This table brings together 16 crystals that contain silicon and reports their minimum direct gaps, which we compute with WC in ABINIT. We take the geometries from an earlier relaxation with r2SCAN. The mean atomic mass does not come from the calculations but follows directly from the formula.

```
crystal	structure	minimum direct gap (eV)	mean atomic mass (u)
Sc2Si2O7	Fd-3m	3.8	23
Si3Ge	Pmc2_1	0.3	39
HfSiO4	P-42_1m	3.1	45
BeCu2SiSeS3	Cm	1.3	42
MgSiP2O8	Amm2	3.7	20
SiO2	P2_1	5.8	20
SiO2	P6_222	6.0	20
SiGeO4	Cmmm	3.1	27
ZnCdSi2O6	R3	3.2	33
SiC	zinc blende	4.5	20
SiC	R3m	3.2	20
ZnCu2SiSeS3	Cm	0.9	49
MgSiSb2O8	Amm2	1.3	35
CaCu2SiSeS3	Cm	1.7	46
Si3SnO8	C2/m	3.4	28
Si7Ge	P-43m	0.3	34
```

- A larger minimum direct gap usually goes with a lower mean atomic mass, although the trend is not strict.
- CaCu2SiSeS3 and Si7Ge run against this trend: CaCu2SiSeS3 has the larger minimum direct gap (1.7 eV against 0.3 eV), yet its mean atomic mass is higher, 46 u against 34 u.
- A mean minimum direct gap of 1.2 eV characterizes the 3 crystals that contain germanium, while the remaining crystals average 3.2 eV.

Calculations like these do not establish that every crystal here can be made. Several exist only on paper.